I ran 15 crystals of space group P-3m1 through VASP 6.6.1 at the TPSS level. The table gives their minimum direct gap, mean nearest-neighbour distance and density. The mean atomic mass is not a result of the runs. It comes from the formula.

```
crystal   minimum direct gap (eV)  mean nearest-neighbour distance (Å)  density (g/cm³)  mean atomic mass (u)
Li6NCl3                      2.22                               2.2688             1.88                    16
Li6Br3N                      2.08                               2.3525             2.99                    30
MgBe2N2                      4.96                               1.8612             3.03                    14
Si2Ge                        1.04                               2.3898             3.35                    43
SiGe3                        0.24                               2.4280             4.50                    61
Na2PtC2                      0.39                               1.9749             4.72                    53
Rb2PtC2                      1.17                               2.1873             4.78                    78
Li2SnN2                      2.16                               2.1055             5.23                    32
CaMg2Bi2                     0.62                               3.0124             5.54                   101
SrMg2Bi2                     0.62                               3.0524             5.69                   111
Sc2InN3                      2.17                               2.2678             5.72                    41
La2O3                        4.11                               2.4397             6.60                    65
Hf2SeN2                      1.88                               2.2841            10.26                    93
Lu2InN3                      2.05                               2.3153            11.17                    84
Hf2N2O                       1.99                               2.1614            11.26                    80
```

If you sort by mean atomic mass, the density mostly rises along with it. A higher mean atomic mass tends to mean a higher density. The trend breaks for Rb2PtC2 and Sc2InN3. Their mean atomic masses are 78 u and 41 u, their densities 4.78 g/cm³ and 5.72 g/cm³. So Rb2PtC2 has the higher mean atomic mass but a lower density.

Rb2PtC2 comes out less dense than Sc2InN3. Its atoms are heavier, but its volume per atom is larger: 27.1 Å³ against 11.9 Å³. That is the whole reason. SrMg2Bi2 does not follow the tendency either, compared with Hf2N2O. Its mean atomic mass is higher, at 111 u against 80 u. Its density is lower, though, at 5.69 g/cm³ against 11.26 g/cm³. SrMg2Bi2 is less dense than Hf2N2O even though its atoms are heavier. The reason is that they take up more room: 32.4 Å³ per atom against 11.8 Å³.